Table of crystals of space group R-3m that contain sulfur with their mean nearest-neighbour distance and Debye temperature

The following table collects calculated mean nearest-neighbour distance and Debye temperature for 9 crystals of space group R-3m that contain sulfur. We obtain them with MACE-MPA-0 in MACE.

```
crystal,mean nearest-neighbour distance (Å),elastic Debye temperature (K)
MnCoS2,2.425,358
CaMgS2,2.699,485
MnCdS2,2.658,286
KCrS2,2.619,411
Cs4SeS,3.591,141
LaTlS2,3.013,201
SrMgS2,2.769,372
BaMgS2,2.853,266
GeSnS2,2.792,277
```

As a rule, the Debye temperature is lower where the mean nearest-neighbour distance is larger. The tendency does not hold for CaMgS2 and MnCoS2. Although CaMgS2 has a larger mean nearest-neighbour distance (2.699 Å against 2.425 Å), its Debye temperature is higher than that of MnCoS2 (485 K against 358 K). A similar mean nearest-neighbour distance, 2.699 Å for CaMgS2 and 2.658 Å for MnCdS2, does not bring a similar Debye temperature. The values are 485 K and 286 K.